Calculated values of Young's modulus, elastic constant C33 and transverse speed of sound: crystals of space group P4/mmm that contain oxygen

This entry collects Young's modulus, elastic constant C33 and transverse speed of sound for 9 crystals of space group P4/mmm that contain oxygen. The values come from SevenNet-l3i5 calculations carried out in SevenNet.

| crystal | Young's modulus (GPa) | C33 (GPa) | transverse speed of sound (km/s) |
|---|---|---|---|
| Ba3ZnP2O | 37 | 112.87 | 1.8 |
| NaAgO | 70 | 241.35 | 2.3 |
| TiPbSeO2 | 130 | 107.09 | 2.6 |
| Sr2Ti2O5 | 163 | 126.88 | 3.7 |
| Ba2TiCrO6 | 206 | 222.39 | 3.7 |
| Ca2ZrTiO6 | 222 | 326.13 | 4.7 |
| NbAlPb2O6 | 230 | 256.68 | 3.3 |
| Ba2SrHf3O9 | 242 | 316.72 | 3.5 |
| Cs2TaNbO6 | 267 | 334.95 | 3.8 |

The elastic constant C33 is highest for Cs2TaNbO6, at 334.95 GPa, and lowest for TiPbSeO2, at 107.09 GPa. Crystals with a higher elastic constant C33 generally have a higher Young's modulus as well, though not without exception. Compare NaAgO and Sr2Ti2O5: the elastic constant C33 is higher for NaAgO (241.35 GPa as opposed to 126.88 GPa), yet the Young's modulus of NaAgO is lower, at 70 GPa against 163 GPa.